We calculated the distance to the site's neighbours and change in volume per atom of 11 point defects in crystals that contain gallium with PBEsol in GPAW, and the table collects the results.

```json
[
  {"crystal": "MgGa2SnAs4", "crystal structure": "I-42m", "defect": "Tl-doped, cell of 32 atoms", "mean distance to neighbours (Å)": 2.67, "change in volume (%)": 1.7},
  {"crystal": "GaSb", "crystal structure": "zinc blende", "defect": "Te-doped, cell of 32 atoms", "mean distance to neighbours (Å)": 2.75, "change in volume (%)": 1.4},
  {"crystal": "YScGaAu", "crystal structure": "P-43m", "defect": "La-doped, cell of 32 atoms", "mean distance to neighbours (Å)": 3.11, "change in volume (%)": 1.1},
  {"crystal": "Al3Ga4As7", "crystal structure": "R3m", "defect": "Hg-doped, cell of 42 atoms", "mean distance to neighbours (Å)": 2.59, "change in volume (%)": 0.8},
  {"crystal": "AlGa", "crystal structure": "R-3m", "defect": "Hg-doped, cell of 50 atoms", "mean distance to neighbours (Å)": 2.93, "change in volume (%)": 0.8},
  {"crystal": "Ga3SbAs2", "crystal structure": "Imm2", "defect": "25% S", "mean distance to neighbours (Å)": 2.47, "change in volume (%)": 0.4},
  {"crystal": "AlGa5As6", "crystal structure": "P3m1", "defect": "Si-doped, cell of 36 atoms", "mean distance to neighbours (Å)": 2.40, "change in volume (%)": 0.1},
  {"crystal": "AlGaInAs3", "crystal structure": "P3m1", "defect": "12.5% Zn", "mean distance to neighbours (Å)": 2.45, "change in volume (%)": -0.4},
  {"crystal": "Ga2AsN", "crystal structure": "P3m1", "defect": "25% Ge", "mean distance to neighbours (Å)": 2.43, "change in volume (%)": -0.9},
  {"crystal": "Ga2SbAs", "crystal structure": "Pmm2", "defect": "25% Ge, −0.8% biaxial strain in the (100) plane", "mean distance to neighbours (Å)": 2.45, "change in volume (%)": -1.6},
  {"crystal": "Al5Ga3Sb4As4", "crystal structure": "P3m1", "defect": "20% Be", "mean distance to neighbours (Å)": 2.39, "change in volume (%)": -3.3}
]
```

Crystals with a larger distance to the site's neighbours mostly have a larger change in volume per atom as well. The tendency does not hold for Ga2SbAs with 25% Ge and Si-doped AlGa5As6. Although Ga2SbAs with 25% Ge has the larger distance to the site's neighbours, 2.45 Å compared with 2.40 Å, its change in volume per atom of −1.6 % is smaller than the 0.1 % of Si-doped AlGa5As6. Averaged over the 8 crystals that contain arsenic, the change in volume per atom is −0.4 %. For the remaining crystals the mean is 1.1 %. Si-doped AlGa5As6 and Al5Ga3Sb4As4 with 20% Be show that a similar distance to the site's neighbours need not mean a similar change in volume per atom. The distances to the site's neighbours are 2.40 Å and 2.39 Å, the changes in volume per atom 0.1 % and −3.3 %. Of all entries, Tl-doped MgGa2SnAs4 has the largest change in volume per atom (1.7 %) and Al5Ga3Sb4As4 with 20% Be has the smallest (−3.3 %).